Table of transverse speed of sound and elastic constant C44: crystals of four elements

I ran PET-MAD-S 1.6 calculations in UPET for 8 crystals of four elements and collected their transverse speed of sound and elastic constant C44 in the table below. I did not calculate the mean atomic mass. It is fixed by the formula of each crystal. Calculations of this kind leave open whether all these crystals can be made. Some of them exist only on paper.

| crystal | transverse speed of sound (km/s) | C44 (GPa) | mean atomic mass (u) |
|---|---|---|---|
| NaSr2AsI2 (P-6m2) | 1.52 | 4.71 | 87.83 |
| Cu2AgAsSe4 (I-42m) | 1.77 | 22.82 | 78.22 |
| K2Na2PBr (P4mm) | 2.02 | 7.19 | 39.18 |
| MgPbSeS (R3m) | 2.33 | 38.34 | 85.63 |
| Al3In3Sb4P2 (P3m1) | 2.34 | 22.31 | 81.20 |
| Zr2Ge2PCl (P4mm) | 3.35 | 68.22 | 65.69 |
| Y2ScInN4 (R3m) | 4.11 | 90.63 | 49.20 |
| Zr2Nb2CN3 (R-3m) | 4.22 | 165.93 | 52.79 |

I get the highest elastic constant C44 for Zr2Nb2CN3, at 165.93 GPa, and the lowest elastic constant C44 for NaSr2AsI2, at 4.71 GPa. Sorting by transverse speed of sound roughly sorts by elastic constant C44 too, since higher transverse speeds of sound tend to come with higher elastic constants C44. An exception is K2Na2PBr: its transverse speed of sound is higher than that of Cu2AgAsSe4 (2.02 km/s against 1.77 km/s), yet its elastic constant C44 is lower (7.19 GPa against 22.82 GPa).